**Data set of crystals that contain hafnium with mean nearest-neighbour distance, minimum optical phonon frequency, maximum zone-centre phonon frequency without LO shift and formation energy**

Listed below are the mean nearest-neighbour distance, minimum optical phonon frequency, maximum zone-centre phonon frequency without LO shift and formation energy of 7 crystals that contain hafnium, as calculated with r2SCAN in VASP.

\begin{tabular}{lrrrr}
\hline
crystal & mean nearest-neighbour distance (Å) & min. optical phonon at Γ (cm⁻¹) & max. phonon at Γ, no LO shift (cm⁻¹) & formation energy (eV/atom) \\
\hline
HfSi2SnO8 (Cmmm) & 1.838 & 96.89 & 876.2 & -2.74 \\
HfO2 (rutile) & 2.079 & 99.79 & 813.4 & -3.89 \\
ZrHf3O8 (Cmmm) & 2.180 & -229.82 & 711.4 & -3.82 \\
HfVF6 (Fm-3m) & 1.998 & -32.65 & 664.7 & -3.74 \\
ZrHfB2 (P4/mmm) & 2.433 & 145.50 & 549.1 & -0.45 \\
HfNi2 (cubic Laves) & 2.564 & 92.38 & 355.5 & -0.47 \\
HfCo2 (cubic Laves) & 2.538 & 118.27 & 324.1 & -0.21 \\
\hline
\end{tabular}

A higher maximum zone-centre phonon frequency without LO shift usually comes with a lower formation energy in this table, with some exceptions. One exception is HfSi2SnO8: its maximum zone-centre phonon frequency without LO shift is higher than that of ZrHf3O8 (876.2 cm⁻¹ against 711.4 cm⁻¹), yet its formation energy is higher, at −2.74 eV/atom against −3.82 eV/atom. Imaginary phonon frequencies are listed as negative numbers in this table. Any such entry shows that the structure is unstable as given.